For 7 crystals that contain boron, the formation energy, density and mean nearest-neighbour distance were calculated with PET-OMat-S in UPET 0.3.1 and collected in the table below.

| crystal | structure | formation energy (eV/atom) | density (g/cm³) | mean nearest-neighbour distance (Å) |
|---|---|---|---|---|
| In3BBiAs3 | Amm2 | 0.201 | 6.601 | 2.5104 |
| Ir2B3C | Pmn2_1 | 0.126 | 11.307 | 1.8251 |
| MgBC | P-6m2 | 0.001 | 2.957 | 1.9320 |
| InB3P2N2 | P3m1 | −0.045 | 4.337 | 1.8412 |
| Sc2AlBP4 | Cm | −0.512 | 2.708 | 2.2266 |
| ScTiB4 | Immm | −0.925 | 4.062 | 2.0011 |
| Al3B5N8 | C2 | −1.074 | 2.856 | 1.5380 |

The table showed a tendency for crystals of higher density to have a higher formation energy. Compared with In3BBiAs3, Ir2B3C had a higher density, 11.307 g/cm³ against 6.601 g/cm³, but a lower formation energy, 0.126 eV/atom against 0.201 eV/atom, contrary to the tendency. Of the crystals listed, In3BBiAs3 had the highest formation energy, 0.201 eV/atom, and Al3B5N8 had the lowest formation energy, −1.074 eV/atom.